Crystals that contain niobium: densities of states near the Fermi level

For 12 crystals that contain niobium the table gives densities of states near the Fermi level. The numbers were calculated with HSE06, run in the unnamed code. Before these calculations, the structures had been relaxed with r2SCAN. Mean atomic mass is read off the composition, so it is not a result of the runs.

| crystal | mean atomic mass (u) | DOS within 0.2 eV of the Fermi level (states/eV per atom) |
|---|---|---|
| Ti3NbSi2Ge2 (Pmmm) | 54.7 | 0.430 |
| TiNb2CN2 (Amm2) | 45.6 | 0.550 |
| HfTiNbN3 (P3m1) | 60.2 | 0.324 |
| Hf2NbVN4 (Cm) | 69.6 | 0.155 |
| NbMo3CN3 (P3m1) | 54.3 | 0.237 |
| HfNbAlN3 (P3m1) | 56.7 | 0.135 |
| ZrNbN2 (P-6m2) | 53.0 | 0.284 |
| ZrHfNbN3 (P3m1) | 67.4 | 0.279 |
| NbSi3C4 (P3m1) | 28.2 | 0.265 |
| Ta6Nb (C2/m) | 168.4 | 1.096 |
| NbPd2 (Immm) | 101.9 | 0.488 |
| Ti3NbSi4 (Pmm2) | 43.6 | 0.356 |

The highest density of states near the Fermi level belongs to Ta6Nb, at 1.096 states/eV per atom, and the lowest density of states near the Fermi level to HfNbAlN3, at 0.135 states/eV per atom. Sorting by mean atomic mass does not put the density of states near the Fermi level in any recognisable order.